**Mean nearest-neighbour distance, band gap, shear modulus and longitudinal speed of sound across crystals of space group Cm, computed values**

The values in the table are computed ones: the mean nearest-neighbour distance, band gap, shear modulus and longitudinal speed of sound of 12 crystals of space group Cm, from PBEsol runs in GPAW 26.7.0.

| crystal | mean nearest-neighbour distance (Å) | band gap (eV) | shear modulus (GPa) | longitudinal speed of sound (km/s) |
|---|---|---|---|---|
| Ca2Mg3CdSb4 | 2.9099 | 0.6 | 27 | 4.2 |
| Mg6BiAs3 | 2.6785 | 0.4 | 20 | 4.2 |
| Cd5HgTe3Se3 | 2.6746 | 0.0 | 14 | 3.3 |
| In3SbAsP | 2.6048 | 0.0 | 26 | 4.1 |
| Mg2TeS | 2.5397 | 1.9 | 13 | 4.3 |
| Rb2KNaS6 | 2.5158 | 1.2 | 9 | 3.4 |
| Al2InBiP2 | 2.4542 | 0.5 | 32 | 4.7 |
| TaNbP4 | 2.4487 | 0.0 | 115 | 6.8 |
| Al2InSbP2 | 2.4408 | 1.0 | 35 | 5.4 |
| Al6As5P | 2.4243 | 1.3 | 40 | 6.1 |
| Al2InAsP2 | 2.4075 | 1.4 | 39 | 5.9 |
| Si2GeO6 | 1.8118 | 4.0 | 126 | 9.1 |

The longitudinal speed of sound and the shear modulus broadly move together here. Where the longitudinal speed of sound is higher, the shear modulus is mostly higher too. The tendency does not hold for Mg2TeS and In3SbAsP. The longitudinal speed of sound of Mg2TeS is higher, 4.3 km/s compared with 4.1 km/s, but its shear modulus, 13 GPa, is lower than that of In3SbAsP, 26 GPa. Si2GeO6 has the highest shear modulus in the table, at 126 GPa, and Rb2KNaS6 has the lowest shear modulus, at 9 GPa.